## Band gaps of crystals that contain potassium

We have now calculated the band gaps for 10 crystals that contain potassium, using PBEsol in PySCF, and the results are collected in the table. The crystal structures were relaxed beforehand with PBE. The mean atomic mass is not a calculated result. It follows directly from the formula.

\begin{tabular}{lrr}
\hline
crystal & band gap (eV) & mean atomic mass (u) \\
\hline
K3ScI6 (Fm-3m) & 2.26 & 92.37 \\
KSbSe2 (P2/c) & 0.99 & 79.70 \\
KBrO3 (R3m) & 3.73 & 33.40 \\
K2AgBi (Cmcm) & 0.68 & 98.76 \\
KTaO3 (cubic perovskite) & 1.98 & 53.61 \\
KF (rock salt) & 5.89 & 29.05 \\
CsRbKScH6 (F-43m) & 2.63 & 30.85 \\
Rb2KScH6 (Fm-3m) & 2.69 & 26.10 \\
KNbO3 (R3m) & 2.34 & 36.00 \\
Cs2KScH6 (Fm-3m) & 2.57 & 35.59 \\
\hline
\end{tabular}

Where the band gap is larger, the mean atomic mass is usually lower. The trend does not hold for K3ScI6 compared with KSbSe2. With 2.26 eV against 0.99 eV, K3ScI6 has the larger band gap, but its mean atomic mass of 92.37 u is higher than that of KSbSe2, which is 79.70 u. Band gaps from PBEsol usually fall short of the measured values.